**Table of elastic constants C44 for crystals that contain tellurium**

The table lists elastic constants C44 for 10 crystals that contain tellurium, calculated with r2SCAN+D3(BJ) in the unnamed plane-wave code. The mean atomic mass is derived from the composition alone, not from the calculations.

```
crystal,structure,C44 (GPa),mean atomic mass (u)
PtTeSe,P-3m1,29.04,133.9
AgInTe2,I-42d,19.70,119.5
NbTeSe,P-3m1,14.85,99.8
W4TeS7,P3m1,17.30,90.6
NbTe2,P6_3/mmc,9.77,116.0
Mo4TeS7,P3m1,16.86,61.3
PdTeSe,P-3m1,11.48,104.3
WTeSe,P-6m2,18.57,130.1
SnTe2,P4_2/nmc,7.20,124.6
Zn3TeS2,I-4m2,41.36,64.6
```

Of all entries, Zn3TeS2 reaches the highest elastic constant C44 (41.36 GPa), while SnTe2 has the lowest (7.20 GPa). Mean atomic mass and elastic constant C44 look unrelated across these entries. Mean elastic constant C44: 25.17 GPa for the 3 entries that contain sulfur, 15.80 GPa for the rest.